For 11 crystals of space group R3m, the effective hole mass and minimum direct gap were calculated with revTPSS. The calculations were performed with VASP, and the results are collected in the table. The geometries were not relaxed in these calculations but had been optimized earlier with PBEsol. The mean atomic mass depends only on the chemical formula and is therefore not a result of the calculations.

| crystal | mean atomic mass (u) | hole mass (mₑ) | minimum direct gap (eV) |
|---|---|---|---|
| Pb5Te2Se2S | 148 | 0.127 | 0.5 |
| HgPb3Te3Se | 160 | 0.207 | 0.7 |
| Si7Ge | 34 | 0.211 | 1.4 |
| LaInTeSe | 115 | 0.231 | 1.4 |
| Mg3HgTe3Se | 92 | 0.243 | 1.0 |
| Cd5Se2S3 | 82 | 0.270 | 0.9 |
| Zn2Cd3Se2S3 | 72 | 0.289 | 1.3 |
| Al2AsP | 40 | 0.299 | 2.2 |
| Al3Ga2AsP4 | 42 | 0.325 | 1.8 |
| Y2GaInN4 | 52 | 0.629 | 1.2 |
| SrSnPCl | 68 | 0.853 | 1.4 |

- The mean atomic masses and minimum direct gaps in the table are broadly anticorrelated: crystals with a higher mean atomic mass mostly show a smaller minimum direct gap.
- One deviation from the trend is found when LaInTeSe is compared with Y2GaInN4: with a higher mean atomic mass (115 u against 52 u), LaInTeSe nevertheless has a minimum direct gap that is larger (1.4 eV against 1.2 eV).
- Among the crystals in the table, 3 contain phosphorus. Their mean minimum direct gap is 1.8 eV, while that of the others is 1.1 eV.